Calculated ionisation energy, electron affinity and band gap: films with (001) faces that contain sulfur

The following 15 films with (001) faces that contain sulfur are listed with their ionisation energy, electron affinity and band gap, as calculated in GPAW 26.7.0 with HSE06@PBE. The crystal structures were relaxed beforehand with PBEsol.

| crystal | crystal structure | film | ionisation energy (eV) | electron affinity (eV) | band gap (eV) |
|---|---|---|---|---|---|
| Na2SO4(001) | Fddd | 12.3 Å | 8.384 | 1.8 | 6.631 |
| SnSO(001) | P2_13 | 11.5 Å | 7.001 | 5.0 | 1.977 |
| HfSO(001) | P2_13 | 5.6 Å | 6.377 | 2.6 | 3.761 |
| TaAgS3(001) | Pnma | 6.1 Å | 6.255 | 4.7 | 1.591 |
| BaZrS3(001) | Pnma | 10.4 Å | 6.412 | 4.3 | 2.112 |
| PbS(001) | rock salt | 5.9 Å | 4.702 | 2.6 | 2.113 |
| ZrS2(001) | P2_1/c | 15.6 Å | 5.923 | 4.0 | 1.927 |
| Pb2P2S7(001) | C2 | 14.6 Å | 6.372 | 3.8 | 2.556 |
| CdS2(001) | Pa-3 | 9.4 Å | 5.505 | 3.5 | 2.032 |
| Ir2SbAsS2(001) | P2_1 | 5.9 Å | 5.356 | 4.4 | 0.980 |
| Na3PTeS3(001) | – | 14 Å, Te at the surface | 6.144 | 3.6 | 2.567 |
| MgS(001) | rock salt | 12.9 Å | 6.157 | 2.3 | 3.832 |
| KNa2SbS4(001) | I-42m | 3.9 Å | 7.000 | 3.5 | 3.536 |
| SnS2(001) | Fd-3m | 5.2 Å | 6.601 | 4.3 | 2.302 |
| Na3PSeS3(001) | – | 14 Å, Se at the surface | 6.436 | 3.2 | 3.234 |

Of the crystals listed, SnSO(001) has the largest electron affinity and Na2SO4(001) the smallest. In most cases, the larger the band gap, the smaller the electron affinity. Na3PTeS3(001) and PbS(001) depart from this. The band gap of Na3PTeS3(001) is larger (2.567 eV against 2.113 eV), but its electron affinity is larger (3.6 eV against 2.6 eV). The same departure occurs for SnS2(001) relative to CdS2(001): with band gap at 2.302 eV against 2.032 eV, the electron affinity of SnS2(001) is larger, at 4.3 eV against 3.5 eV. The band gap of BaZrS3(001) (2.112 eV) is close to that of PbS(001) (2.113 eV). Their electron affinities differ clearly: 4.3 eV against 2.6 eV.